Calculated shear modulus, volume per atom and density of crystals of space group P4/mmm that contain iridium

For 6 crystals of space group P4/mmm that contain iridium, the table gives the shear modulus, volume per atom and density as obtained from r2SCAN calculations carried out with VASP 6.6.1. The column with the mean atomic mass is taken from the formula of each crystal rather than computed.

| crystal | mean atomic mass (u) | shear modulus (GPa) | volume per atom (Å³) | density (g/cm³) |
|---|---|---|---|---|
| NiIr | 125 | 141.32 | 12.455 | 16.73 |
| Ga2CoIr | 98 | 64.45 | 13.022 | 12.45 |
| NiIrSi4 | 61 | 55.78 | 14.123 | 7.12 |
| VIr | 122 | 126.65 | 13.713 | 14.72 |
| Al4GaIr5 | 114 | 106.14 | 13.519 | 13.99 |
| HfIr | 185 | 72.13 | 17.194 | 17.90 |

Crystals with a higher mean atomic mass tend to have a higher shear modulus as well, although the trend is not without exceptions. HfIr and VIr show that the rule can fail. The mean atomic mass is higher for HfIr (185 u) than for VIr (122 u), whereas the shear modulus is lower for HfIr (72.13 GPa) than for VIr (126.65 GPa). The shear modulus ranges from 55.78 GPa for NiIrSi4 to 141.32 GPa for NiIr.